### Density and volume per atom in crystals of space group R-3m

Listed here are 12 crystals of space group R-3m with their density and volume per atom, as calculated with PBE in VASP. Mean atomic masses are taken from the formula of each crystal. They are not calculated results.

```
crystal	density (g/cm³)	mean atomic mass (u)	volume per atom (Å³)
H3C2	1.39	5.41	6.47
NaH3	0.97	6.50	11.10
Zn2O	6.00	48.92	13.53
Si2S3	2.66	30.47	19.02
LiSc2	2.35	32.28	22.82
Zr	6.56	91.22	23.09
WTe3Cl2	6.85	106.26	25.77
Na3Sb2	3.54	62.50	29.30
KGe2	3.39	61.45	30.07
RbGe2	4.14	76.91	30.82
Sn5As	5.95	111.41	31.11
Cs3Ge2S3	3.38	80.02	39.36
```

A higher mean atomic mass mostly goes with a larger volume per atom in this table. The tendency does not hold for Zr and KGe2: with 91.22 u the mean atomic mass of Zr is higher than the 61.45 u of KGe2, while the volume per atom of Zr, 23.09 Å³, is smaller than that of KGe2, 30.07 Å³. Taking only the 3 crystals that contain germanium, I get a mean volume per atom of 33.42 Å³. For the rest the mean is 20.25 Å³. No crystal here exceeds the volume per atom of Cs3Ge2S3, which is 39.36 Å³, and none falls below that of H3C2, which is 6.47 Å³.